The table below lists the work function and mean nearest-neighbour distance of 11 films that contain platinum, calculated with PBEsol in VASP.

\begin{tabular}{lrrrr}
\hline
crystal & crystal structure & film & work function (eV) & mean nearest-neighbour distance (Å) \\
\hline
Co3Pt2Si4(110) & – & 11 Å, Pt at the surface & 5.364 & 2.274 \\
NiPtSiGe(110) & – & 7 Å, Ge at the surface & 5.005 & 2.366 \\
Ni2PtSi4(11-20) & R-3m & 9.2 Å & 4.952 & 2.283 \\
InPt4Sb(010) & C2/m & 4.0 Å & 4.894 & 2.543 \\
NiPtRu2(11-20) & P3m1 & 6.7 Å & 4.816 & 2.486 \\
ZnCdPt2(110) & P4/mmm & 6.1 Å & 4.787 & 2.640 \\
PdPtSiGe(010) & P2\_1/m & 5.4 Å & 4.708 & 2.411 \\
NbPt2(010) & Immm & 5.9 Å & 4.589 & 2.741 \\
PdPtTe2(11-20) & P-3m1 & 4.2 Å & 4.174 & 2.625 \\
TiPt(100) & Pmma & 13.7 Å & 4.163 & 2.658 \\
LiCdPt2Pb2(110) & – & 9 Å, Li at the surface & 4.149 & 2.715 \\
\hline
\end{tabular}

There is a general tendency for the mean nearest-neighbour distance to be smaller when the work function is larger. Compared with PdPtSiGe(010), InPt4Sb(010) has a larger work function (4.894 eV versus 4.708 eV) but a larger mean nearest-neighbour distance (2.543 Å versus 2.411 Å), contrary to the general pattern. Values of the work function extend from 5.364 eV in the case of Co3Pt2Si4(110) to 4.149 eV in the case of LiCdPt2Pb2(110). For the 4 crystals that contain silicon, the mean work function comes to 5.007 eV, whereas the other crystals average 4.510 eV.